## Results for crystals of space group C2/m: bulk modulus and density

For 14 crystals of space group C2/m, the bulk modulus and density were calculated with EAM using LAMMPS, and the results are collected in the table below.

| crystal | bulk modulus (GPa) | density (g/cm³) |
|---|---|---|
| CoNi6Pt7 | 216.83 | 16.7 |
| Ni5Pd | 168.55 | 9.5 |
| Ni7Pd | 174.88 | 9.4 |
| NiPd | 155.01 | 10.4 |
| Fe2Ni2Mo | 151.03 | 8.6 |
| Ni4Pt | 197.31 | 12.6 |
| Mg2Ag5 | 80.92 | 7.6 |
| FeCo3 | 163.99 | 8.6 |
| W3Mo4 | 293.57 | 14.0 |
| FeNi7 | 170.21 | 8.8 |
| Au2PdPt12 | 244.55 | 20.6 |
| CoWMo2 | 216.19 | 12.0 |
| Co2PdPt | 223.84 | 13.4 |
| FeNi4Pd2 | 151.60 | 9.7 |

As the bulk modulus becomes higher, the density mostly becomes higher too, with some exceptions. Ni7Pd and NiPd go against this tendency. The bulk modulus is higher for Ni7Pd (174.88 GPa) than for NiPd (155.01 GPa), whereas the density of Ni7Pd, 9.4 g/cm³, is lower than that of NiPd, 10.4 g/cm³.

A further exception is FeNi7 compared with FeNi4Pd2: FeNi7 has the higher bulk modulus (170.21 GPa against 151.60 GPa), yet its density is lower (8.8 g/cm³ against 9.7 g/cm³). Of the crystals in the table, Au2PdPt12 has the highest density (20.6 g/cm³) and Mg2Ag5 the lowest density (7.6 g/cm³). The 4 crystals that contain platinum have a mean density of 15.8 g/cm³, compared with 9.9 g/cm³ for the others.